## Table of density of states near the Fermi level and net spin moment per atom for crystals that contain selenium

Here 8 crystals that contain selenium are listed with density of states near the Fermi level and net spin moment per atom. These values were calculated in SIESTA 5.4.2 with optB88-vdW.

```
crystal     structure  DOS within 0.2 eV of the Fermi level (states/eV per atom)  net moment per atom (μB)
VCrSe2S2         P3m1                                                      0.262                      0.15
VMoSe4          P-6m2                                                      0.159                      0.15
ReSnSe4          P2/m                                                      0.587                      0.16
MnCu3Se2S2       Cmm2                                                      0.377                      0.25
FeCu3Se2S2       Cmm2                                                      0.397                      0.38
CoCuSe2         P-4m2                                                      1.089                      0.55
ZnCoSe2         P-4m2                                                      0.667                      0.66
CrSe2           P-3m1                                                      0.589                      0.75
```

The density of states near the Fermi level ranges from 0.159 states/eV per atom for VMoSe4 to 1.089 states/eV per atom for CoCuSe2. A higher density of states near the Fermi level mostly goes with a larger net spin moment per atom. This is a tendency, not a strict rule. One exception is CoCuSe2. Its density of states near the Fermi level of 1.089 states/eV per atom exceeds the 0.589 states/eV per atom of CrSe2. Its net spin moment per atom, 0.55 μB, is nevertheless smaller than the 0.75 μB of CrSe2. In the table, 3 crystals contain sulfur. Their mean density of states near the Fermi level is 0.345 states/eV per atom, against 0.618 states/eV per atom for the rest. Compare ReSnSe4 and CrSe2. Their density of states near the Fermi level is almost equal: 0.587 states/eV per atom and 0.589 states/eV per atom. Their net spin moment per atom is not: 0.16 μB and 0.75 μB.